# Density of states near the Fermi level and distance to the site's neighbours across point defects in crystals that contain gold

For 14 point defects in crystals that contain gold, I give the density of states near the Fermi level and distance to the site's neighbours below. These are calculated values, obtained with PBE as implemented in GPAW.

| crystal | crystal structure | defect | DOS within 0.4 eV of the Fermi level (states/eV per atom) | mean distance to neighbours (Å) |
|---|---|---|---|---|
| GaAuTe2 | P3m1 | 11.1% Zn | 0.3 | 2.7593 |
| LuAu | CsCl type | 25% Zr | 0.7 | 3.0393 |
| AuPtSn4 | R-3m | Bi-doped, cell of 24 atoms | 0.5 | 3.1916 |
| CuAuSn2 | P3m1 | 16.7% Li | 0.3 | 2.8228 |
| Cu3Au | Cu3Au type | Cd-doped, cell of 32 atoms | 0.3 | 2.7039 |
| AgAu | R-3m | 12.5% Zn | 0.3 | 2.9119 |
| Al5AuW2 | P4/mmm | Zn-doped, cell of 32 atoms | 0.3 | 2.7475 |
| BeAu | P2_13 | 25% In | 0.2 | 2.6610 |
| Al4CuAu | Cmme | 12.5% Cd | 0.4 | 3.0497 |
| CuAu2Sn3 | P-3m1 | 5.56% Sb | 0.4 | 2.8388 |
| NaAu2 | cubic Laves | 25% Pt | 0.3 | 2.7621 |
| GaAu | Pnma | 25% Pt | 0.3 | 2.8070 |
| Ga2InAu2 | P6_3/mmc | Cd-doped, cell of 30 atoms | 0.4 | 2.8961 |
| Cu5AuSn6 | P-3m1 | 16.7% In | 0.4 | 2.7861 |

Where the distance to the site's neighbours is larger, the density of states near the Fermi level is usually higher too. I note an exception in AgAu with 12.5% Zn and Cu5AuSn6 with 16.7% In. The distance to the site's neighbours is 2.9119 Å for AgAu with 12.5% Zn and 2.7861 Å for Cu5AuSn6 with 16.7% In, and the density of states near the Fermi level is 0.3 states/eV per atom and 0.4 states/eV per atom, so the density of states near the Fermi level of AgAu with 12.5% Zn is lower. The largest distance to the site's neighbours in the table belongs to Bi-doped AuPtSn4, at 3.1916 Å, and the smallest to BeAu with 25% In, at 2.6610 Å.